The table below gives the c-axis phonon-limited resistivity at 300 K and bulk modulus of 11 crystals of three elements, calculated with PBEsol in the unnamed code.

| crystal | structure | c-axis phonon-limited resistivity at 300 K (μΩ cm) | bulk modulus (GPa) |
|---|---|---|---|
| HfMo3N4 | P-6m2 | 525.53 | 336.42 |
| Ti2AlRu | P4/mmm | 94.28 | 160.59 |
| TaAl3Ru2 | P4mm | 93.53 | 193.40 |
| NbAlC | R3m | 24.07 | 191.46 |
| Al2W5Mo | P-4m2 | 21.25 | 262.81 |
| Cu2PtRh | P4mm | 17.49 | 220.68 |
| Ta3WC2 | P3m1 | 13.88 | 286.25 |
| InAuPd2 | P3m1 | 13.47 | 141.74 |
| Al3Cu2Ru | P4/mmm | 9.67 | 156.27 |
| AlRu2Si | P4/mmm | 7.39 | 248.56 |
| Ru2SiGe | P4/mmm | 5.92 | 256.55 |

No clear pattern links the c-axis phonon-limited resistivity at 300 K to the bulk modulus in these data. The values of bulk modulus span the interval between InAuPd2, with 141.74 GPa, and HfMo3N4, with 336.42 GPa.